### Calculated densities of states near the Fermi level of crystals that contain magnesium

Calculated values of densities of states near the Fermi level follow for 6 crystals that contain magnesium. Method: LAK. Program: VASP 6.6.1. The structures used here were relaxed in advance at the PBE level. Mean atomic mass is not a calculated result. It follows from the formula.

| crystal | structure | mean atomic mass (u) | DOS within 0.2 eV of the Fermi level (states/eV per atom) |
|---|---|---|---|
| MgSnSb2 | Ima2 | 96.6 | 0.44 |
| MgIrPb2O6 | Fm-3m | 72.7 | 0.62 |
| MgRh2Sn | Heusler | 87.2 | 0.38 |
| MgNi3C | Pm-3m | 42.5 | 0.88 |
| MgPd3 | Cmmm | 85.9 | 0.56 |
| Mg2ZrHfSi2 | P-3m1 | 62.4 | 0.56 |

As a rule, though with exceptions, a crystal with a higher density of states near the Fermi level here has a lower mean atomic mass. Not every pair follows the tendency. MgSnSb2 has a higher density of states near the Fermi level than MgRh2Sn (0.44 states/eV per atom and 0.38 states/eV per atom), but its mean atomic mass is higher (96.6 u and 87.2 u). MgNi3C has the highest density of states near the Fermi level in the table, at 0.88 states/eV per atom, and MgRh2Sn the lowest, at 0.38 states/eV per atom.